The mean nearest-neighbour distance and surface energy of films with (110) faces from calculation

The mean nearest-neighbour distance and surface energy reported here for 11 films with (110) faces are calculated values. I obtained them with PET-OMat-S, as implemented in UPET 0.3.1, and list them in the table.

| crystal | crystal structure | film | mean nearest-neighbour distance (Å) | surface energy (J/m²) |
|---|---|---|---|---|
| CaB6(110) | Pm-3m | 8.8 Å | 1.8592 | 2.8 |
| AlN(110) | rock salt | 22.9 Å | 2.0009 | 3.1 |
| CuCl(110) | zinc blende | 5.6 Å | 2.2543 | 0.0 |
| HfNiSi(110) | half-Heusler | 8.1 Å | 2.4104 | 2.2 |
| GaCo(110) | CsCl type | 12.2 Å | 2.4604 | 1.3 |
| NbP(110) | I4_1md | 8.2 Å | 2.4929 | 2.1 |
| TiMo4(110) | I4/m | 5.0 Å | 2.5091 | 3.1 |
| ZnCu(110) | CsCl type | 6.2 Å | 2.5446 | 1.1 |
| NiAu(110) | P4/mmm | 4.2 Å | 2.5936 | 1.3 |
| W(110) | bcc | 4.5 Å | 2.6009 | 3.0 |
| HfCo(110) | CsCl type | 8.8 Å | 2.6181 | 1.5 |

The mean nearest-neighbour distance ranges from 1.8592 Å for CaB6(110) to 2.6181 Å for HfCo(110). Knowing the mean nearest-neighbour distance of a crystal here gives no clear indication of its surface energy.